This entry gives band gaps for 11 crystals that contain indium. The values come from PBEsol calculations in PySCF. The column for mean atomic mass is not computed. It is taken from the chemical formula.

```
crystal      structure  band gap (eV)  mean atomic mass (u)
HfInPd2        Heusler           0.00                   127
InSb         rock salt           0.00                   118
LaInRh2Sb         I4mm           0.00                   116
In2HgSe4           I-4           0.49                   107
In2SbAs            R3m           0.00                   107
In2SbAs          P-4m2           0.00                   107
Al2InSb3          P3m1           0.68                    89
InS               Pnnm           0.82                    73
Cs2InAgCl6       Fm-3m           0.70                    70
Al2InAs3         I-4m2           0.96                    66
Al4In2As3P3       P3m1           0.87                    55
```

Crystals that contain aluminium number 3. On average their band gap is 0.84 eV. For the remaining crystals it is 0.25 eV. Band gap and mean atomic mass tend to move in opposite directions. Where the band gap is larger, the mean atomic mass is mostly lower. InS goes against this: its band gap is larger than that of Cs2InAgCl6 (0.82 eV against 0.70 eV), yet its mean atomic mass is higher (73 u against 70 u).

Whether each crystal can be made is not shown by calculations like these. Some may exist only on paper.